Listed below are the minimum direct gaps of 13 crystals that contain sodium. The numbers come from calculations with AM05 as the method and Quantum ESPRESSO 7.5 as the code. Lattice and atomic positions were taken from an earlier relaxation carried out with r2SCAN. No calculation enters the mean atomic mass, which follows from the composition given by each formula. Whether each of these crystals can actually be made is not something these calculations answer. Some of them exist only on paper.

```
crystal     structure  minimum direct gap (eV)  mean atomic mass (u)
NaHfTiBiO6      F-43m                      1.3                  55.4
NaCdAgSiS4        I-4                      1.8                  49.9
NaLaHfTiO6      F-43m                      2.4                  48.4
Na2TaNbO6       Fm-3m                      1.9                  41.6
NaIO3             R3m                      2.3                  39.6
Na3TlF6         Fm-3m                      3.5                  38.7
NaYCo4O8        F-43m                      1.0                  34.0
NaNbO3           Amm2                      3.0                  32.8
Na3InF6         Fm-3m                      5.0                  29.8
Na3YF6          Fm-3m                      5.4                  27.2
Na3GaF6         Fm-3m                      5.7                  25.3
Na3ScF6         Fm-3m                      5.9                  22.8
NaCNO             R3m                      4.8                  16.3
```

As a rule, where the minimum direct gap is larger, the mean atomic mass is lower. Compare NaLaHfTiO6 with NaYCo4O8: although NaLaHfTiO6 has the larger minimum direct gap, 2.4 eV as opposed to 1.0 eV, its mean atomic mass (48.4 u) is higher than that of NaYCo4O8 (34.0 u).

Moving one element down its group gives the series Na3GaF6 5.7 eV, Na3InF6 5.0 eV, Na3TlF6 3.5 eV, and the minimum direct gap falls throughout. Splitting the table into the 5 crystals that contain fluorine and the rest gives mean minimum direct gap values of 5.1 eV and 2.3 eV. No crystal here exceeds Na3ScF6 in minimum direct gap, which reaches 5.9 eV, and none falls below NaYCo4O8, which comes to 1.0 eV.